Calculated Debye temperature and bulk modulus of crystals of space group P-3m1 that contain oxygen

The table below lists the Debye temperature and bulk modulus of 11 crystals of space group P-3m1 that contain oxygen, all calculated with SevenNet-0 in SevenNet.

```json
[
  {"crystal": "TiNb2O6", "elastic Debye temperature (K)": 526, "bulk modulus (GPa)": 202},
  {"crystal": "La3TiAl2O9", "elastic Debye temperature (K)": 492, "bulk modulus (GPa)": 175},
  {"crystal": "ScGa2InO6", "elastic Debye temperature (K)": 520, "bulk modulus (GPa)": 168},
  {"crystal": "BaSr2Hf3O9", "elastic Debye temperature (K)": 478, "bulk modulus (GPa)": 165},
  {"crystal": "Ba2SrTi3O9", "elastic Debye temperature (K)": 590, "bulk modulus (GPa)": 162},
  {"crystal": "Sr3Hf2NbO9", "elastic Debye temperature (K)": 452, "bulk modulus (GPa)": 157},
  {"crystal": "Ba3TiTa2O9", "elastic Debye temperature (K)": 444, "bulk modulus (GPa)": 155},
  {"crystal": "ScGaAu2O4", "elastic Debye temperature (K)": 289, "bulk modulus (GPa)": 145},
  {"crystal": "Nb2SnO6", "elastic Debye temperature (K)": 459, "bulk modulus (GPa)": 144},
  {"crystal": "AlInCu2O4", "elastic Debye temperature (K)": 375, "bulk modulus (GPa)": 139},
  {"crystal": "Ba3Nb2SnO9", "elastic Debye temperature (K)": 441, "bulk modulus (GPa)": 121}
]
```

Of the crystals in the table, Ba2SrTi3O9 has the highest Debye temperature, at 590 K, and ScGaAu2O4 the lowest, at 289 K. On the whole, the bulk modulus is higher in crystals whose Debye temperature is higher, although not in every case. Compare Ba2SrTi3O9 with La3TiAl2O9. Although Ba2SrTi3O9 has the higher Debye temperature (590 K versus 492 K), its bulk modulus of 162 GPa is lower than that of La3TiAl2O9, which is 175 GPa. For Nb2SnO6 and Ba3TiTa2O9, the Debye temperature values are 459 K and 444 K, respectively, so Nb2SnO6 has the higher Debye temperature. Its bulk modulus of 144 GPa is nevertheless lower than the 155 GPa of Ba3TiTa2O9, which again goes against the tendency. For the 4 crystals that contain titanium, the Debye temperature averages 513 K. The other crystals in the table average 431 K.